Densities of crystals that contain sodium

We ran PBE in the unnamed plane-wave code on 9 crystals that contain sodium. What came out is the densities you see in the table. The mean atomic mass is just the formula, worked out. No calculation needed.

| crystal | structure | mean atomic mass (u) | density (g/cm³) |
|---|---|---|---|
| NaRu | P4/mmm | 62.03 | 6.1 |
| NaIn2 | P6/mmm | 84.21 | 5.1 |
| NaTi2 | P4/nmm | 39.57 | 2.8 |
| NaF | Fdd2 | 20.99 | 2.3 |
| NaB2 | Fmmm | 14.87 | 1.7 |
| Na2Al2O | Cmmm | 23.19 | 1.3 |
| Na3H | Cu3Au type | 17.49 | 1.1 |
| Na2H5 | Cmm2 | 7.29 | 1.0 |
| Na7N3 | R-3m | 20.30 | 0.9 |

Which crystal has the highest density? That's NaRu, at 6.1 g/cm³. The lowest belongs to Na7N3, at 0.9 g/cm³. Put the mean atomic mass next to the density. Mostly, when one goes up, so does the other. Here's an exception. The mean atomic mass of Na7N3, 20.30 u, is higher than the 14.87 u of NaB2. Even so, the density of Na7N3 is lower: 0.9 g/cm³, where NaB2 has 1.7 g/cm³. Look at the volume per atom. For Na7N3 it is 38.1 Å³. For NaB2 it is 14.2 Å³. Density is mean atomic mass over volume per atom. So Na7N3 ends up less dense, even with the heavier atoms.